## Lattice parameter a and formation energy of crystals of space group I-42d that contain phosphorus

The table lists the lattice parameter a and formation energy of 12 crystals of space group I-42d that contain phosphorus. All values were calculated with PET-OMat-S in UPET 0.3.1.

| crystal | a (Å) | formation energy (eV/atom) |
|---|---|---|
| NaPN2 | 4.9897 | -0.7115 |
| CaSiP2 | 6.6126 | -0.6770 |
| GaAlP2 | 5.5051 | -0.5239 |
| Ga2AsP | 5.6294 | -0.3726 |
| ZnSiP2 | 5.4138 | -0.3309 |
| MgGeP2 | 5.7909 | -0.3218 |
| GaInP2 | 5.7405 | -0.3189 |
| CdSiP2 | 5.7285 | -0.2169 |
| ZnSnP2 | 5.7004 | -0.2107 |
| CdGeP2 | 5.8090 | -0.1101 |
| AgPN2 | 4.9105 | -0.0832 |
| CuSnP2 | 5.5669 | -0.0267 |

Of all entries, CuSnP2 has the highest formation energy: -0.0267 eV/atom. At the other end is NaPN2, with -0.7115 eV/atom. There is no clear link between the lattice parameter a and the formation energy in these data. Ga2AsP and CuSnP2 have nearly the same lattice parameter a: 5.6294 Å and 5.5669 Å. Their formation energy differs clearly: -0.3726 eV/atom and -0.0267 eV/atom.